### Results on density and volume per atom for crystals that contain antimony

For 15 crystals that contain antimony, the density and volume per atom have been calculated with optB88-vdW, using CP2K 2026.2. The results are collected in the table below. Unlike the other columns, the mean atomic mass was not calculated but derived from the formula.

| crystal | structure | density (g/cm³) | volume per atom (Å³) | mean atomic mass (u) |
|---|---|---|---|---|
| Ge2BiSb3Te8 | R3m | 6.162 | 33.499 | 124.31 |
| InAlSb2 | P3m1 | 4.787 | 33.416 | 96.33 |
| Bi3SbTe4S2 | Cm | 6.708 | 32.758 | 132.32 |
| GeSb2Te3Se | R3m | 5.862 | 31.483 | 111.13 |
| In8SbAs6P | Cm | 5.191 | 30.407 | 95.05 |
| GeSb2Te2Se2 | R3m | 5.733 | 30.177 | 104.18 |
| Sb3AsSeS2 | Cm | 4.662 | 29.679 | 83.33 |
| SbSe | P-3m1 | 5.680 | 29.343 | 100.37 |
| RhSb3 | Im-3 | 7.259 | 26.774 | 117.05 |
| Sc2AlSb3 | P-6m2 | 5.162 | 25.849 | 80.36 |
| Sb2S3 | R-3m | 4.484 | 25.157 | 67.94 |
| PdSb2 | Pa-3 | 7.867 | 24.622 | 116.65 |
| Ge2SnSb2S6 | R3m | 4.311 | 24.506 | 63.62 |
| GeSb2S4 | I-4m2 | 4.323 | 24.384 | 63.48 |
| BSb | P6_3/mmc | 4.575 | 24.059 | 66.28 |

Where the mean atomic mass is higher, the volume per atom is usually larger too. One departure from the trend concerns RhSb3 and InAlSb2. With a mean atomic mass of 117.05 u, RhSb3 lies above InAlSb2 at 96.33 u, but its volume per atom, 26.774 Å³, is smaller than that of InAlSb2, 33.416 Å³.